Using SCAN as implemented in GPAW 26.7.0, we computed the minimum direct gap, mean nearest-neighbour distance and density of 10 crystals that contain bismuth. The table below summarizes these values. The mean atomic mass is included for reference and is obtained from the formula alone, not from the calculations.

```
crystal        structure  minimum direct gap (eV)  mean atomic mass (u)  mean nearest-neighbour distance (Å)  density (g/cm³)
Cs2LiBiBr6         Fm-3m                      3.5                    96                               2.9870             4.60
K3Bi               Fm-3m                      0.7                    82                               3.6950             3.49
Cs3Bi              Fm-3m                      1.1                   152                               4.0371             4.98
Cs2AgBiBr6         Fm-3m                      2.5                   106                               3.0444             4.89
VFeBi       half-Heusler                      1.3                   105                               2.5351            10.45
Al2BiAs            P-4m2                      0.5                    84                               2.5583             5.19
Cs2NaBiBr6         Fm-3m                      3.5                    98                               3.0825             4.36
KNa2Bi           Heusler                      0.4                    74                               3.3990             4.04
Li3Bi              Fm-3m                      1.0                    57                               2.9042             5.06
TiCoBi      half-Heusler                      1.9                   105                               2.5747             9.98
```

Among these crystals, Cs3Bi has the largest mean nearest-neighbour distance at 4.0371 Å, while VFeBi has the smallest at 2.5351 Å. In general, the density is lower where the mean nearest-neighbour distance is larger, although the trend is not strict. Compare Cs3Bi with Cs2NaBiBr6. The mean nearest-neighbour distance is larger for Cs3Bi (4.0371 Å against 3.0825 Å), but the density of Cs3Bi is higher (4.98 g/cm³ against 4.36 g/cm³).